# Crystals of space group P-3m1: Debye temperature, elastic constant C44 and elastic constant C33

The Debye temperature, elastic constant C44 and elastic constant C33 of 17 crystals of space group P-3m1 were calculated with MACE-MPA-0 in MACE 0.3.16 and are listed below.

| crystal | elastic Debye temperature (K) | C44 (GPa) | C33 (GPa) |
|---|---|---|---|
| Zr4Nb2CN5 | 665.9 | 134 | 541.31 |
| Pt3SnTe8 | 186.4 | 27 | 46.41 |
| PtSn3Te8 | 112.5 | 5 | 41.23 |
| YGaCu2O4 | 333.5 | 18 | 312.81 |
| FeCoPd | 374.3 | 58 | 292.87 |
| Ge3SeS2 | 313.9 | 51 | 91.59 |
| Co2RuSi6 | 362.7 | 47 | 246.85 |
| ZnNiBi2 | 196.5 | 36 | 99.46 |
| YScTi2O6 | 509.4 | 68 | 248.63 |
| YSc2N3 | 773.8 | 145 | 392.28 |
| TaMo3N4 | 643.9 | 168 | 815.25 |
| BaMg2Sb2 | 237.7 | 28 | 57.24 |
| Nb2CrCN2 | 600.3 | 135 | 337.96 |
| TaAlN2 | 601.1 | 106 | 585.41 |
| LaIn2BiO6 | 337.2 | 57 | 164.78 |
| Ba2SrSn3O9 | 480.7 | 84 | 240.98 |
| SrCaO2 | 446.7 | 29 | 247.62 |

Debye temperature and elastic constant C33 mostly rise together: a higher Debye temperature usually means a higher elastic constant C33. Ba2SrSn3O9 and YGaCu2O4 go against this. Ba2SrSn3O9 has the higher Debye temperature (480.7 K against 333.5 K), yet its elastic constant C33 is lower: 240.98 GPa against 312.81 GPa. Elastic constant C33: maximum 815.25 GPa (TaMo3N4), minimum 41.23 GPa (PtSn3Te8).